### Computed mean nearest-neighbour distance, surface energy, ionisation energy and band gap for films that contain strontium

We calculated the mean nearest-neighbour distance, surface energy, ionisation energy and band gap of 12 films that contain strontium with PBEsol, running the calculations in the unnamed code. The table gathers the results.

| crystal | crystal structure | film | mean nearest-neighbour distance (Å) | surface energy (J/m²) | ionisation energy (eV) | band gap (eV) |
|---|---|---|---|---|---|---|
| SrCoGe2O6(001) | C2/c | 5.3 Å | 1.83 | 0.94 | 4.82 | 0.3 |
| SrTa2O6(11-20) | P-31m | 10.6 Å | 1.97 | 0.93 | 7.68 | 4.2 |
| Sr2NF(001) | Fd-3m | 10.6 Å | 2.52 | 0.51 | 2.53 | 1.0 |
| BaSrBiCl(110) | P4/mmm | 9.9 Å | 3.22 | 0.27 | 3.18 | 0.3 |
| Sr5TeSe4(001) | I4/m | 9.4 Å | 3.08 | 0.37 | 4.51 | 2.1 |
| SrAgBiSe3(010) | P2_1/m | 6.3 Å | 2.71 | 0.62 | 4.75 | 0.9 |
| SrCaTe2(110) | P4/mmm | 9.7 Å | 3.17 | 0.34 | 4.53 | 1.7 |
| SrN6(010) | Fddd | 5.7 Å | 1.37 | 0.31 | 5.83 | 3.8 |
| SrCaSb(100) | I4/mmm | 4.8 Å | 3.18 | 0.57 | 2.56 | 0.3 |
| Sr2Ca2Bi2O(100) | Imm2 | 4.8 Å | 2.68 | 0.60 | 2.64 | 0.6 |
| Sr3Al2O6(101) | I4/mmm | 3.7 Å | 1.99 | 0.97 | 4.93 | 2.7 |
| SrCa2F6(10-10) | P-3m1 | 6.8 Å | 2.23 | 0.69 | 7.59 | 6.1 |

Of all the crystals listed, BaSrBiCl(110) has the largest mean nearest-neighbour distance and SrN6(010) the smallest mean nearest-neighbour distance, with 3.22 Å and 1.37 Å. In this table, ionisation energy and mean nearest-neighbour distance tend to pull against each other, with a higher ionisation energy in most cases pairing with a smaller mean nearest-neighbour distance. SrCaTe2(110) and Sr2NF(001) run against this tendency. SrCaTe2(110) has the higher ionisation energy of the two (4.53 eV and 2.53 eV), while its mean nearest-neighbour distance is larger (3.17 Å and 2.52 Å). SrCa2F6(10-10) and SrCoGe2O6(001) break the trend as well: SrCa2F6(10-10) has the higher ionisation energy (7.59 eV against 4.82 eV), yet its mean nearest-neighbour distance of 2.23 Å is larger than the 1.83 Å of SrCoGe2O6(001). Even with nearly equal ionisation energy, at 4.82 eV for SrCoGe2O6(001) and 4.75 eV for SrAgBiSe3(010), the two crystals differ clearly in mean nearest-neighbour distance, which is 1.83 Å and 2.71 Å.